## Computed maximum atomic spin moment and density of states near the Fermi level across point defects in crystals that contain iron

In the following table, 9 point defects in crystals that contain iron are compared by their maximum atomic spin moment and density of states near the Fermi level, each value calculated with LDA in FLEUR MaX-R8.1. Relaxed structures were taken from a prior step with PBE.

```
crystal   crystal structure                                           defect  max. spin moment of an atom (μB)  DOS within 0.4 eV of the Fermi level (states/eV per atom)
Fe3Ni2               P4/mmm                                           25% Co                               2.5                                                        1.2
FeNiPt2              P4/mmm                                           25% Al                               2.9                                                        1.1
Fe3Co2Pt               P2/m                                           25% Ni                               2.7                                                        1.0
FePd3            Cu3Au type                                           25% Mn                               3.8                                                        1.0
TiFe6Ge6             P6/mmm                                         16.7% Si                               1.3                                                        1.0
FeSe              NiAs type                                           25% As                               2.1                                                        1.2
Fe7Co                 Im-3m              Fe-on-Co antisite, cell of 32 atoms                               2.3                                                        1.0
Fe                   I4/mmm  12.5% Ni, +3% biaxial strain in the (001) plane                               2.5                                                        1.1
HfFe2           cubic Laves                     Hf vacancy, cell of 23 atoms                               1.7                                                        1.1
```

Among these crystals, the largest maximum atomic spin moment belongs to FePd3 with 25% Mn (3.8 μB) and the smallest maximum atomic spin moment to TiFe6Ge6 with 16.7% Si (1.3 μB). As far as this table shows, the maximum atomic spin moment cannot be told from the density of states near the Fermi level.